## A computational survey of electron affinity and net spin moment per atom in sheets that contain manganese

The table gives the electron affinity and net spin moment per atom of 6 sheets that contain manganese, all of which I computed at the LDA level using GPAW 26.7.0. The geometries come from an earlier relaxation with rev-vdW-DF2, not from the method used for the properties.

| crystal | form | electron affinity (eV) | net moment per atom (μB) |
|---|---|---|---|
| MnPtS4 | single layer | 5.92 | 0.500 |
| MnGeCl6 | single layer | 5.50 | 0.625 |
| TiMnI6 | 2 layers | 5.41 | 0.625 |
| MnCl2 | 2 layers | 5.11 | 1.667 |
| MnI2 | single layer | 4.75 | 1.667 |
| MnH2O2 | 3 layers | 1.89 | 1.000 |

I observe a tendency for the electron affinity to decrease as the net spin moment per atom increases, with some exceptions. Compare MnCl2 and MnH2O2. The net spin moment per atom of MnCl2 is larger (1.667 μB against 1.000 μB), but its electron affinity is larger (5.11 eV against 1.89 eV), contrary to the tendency.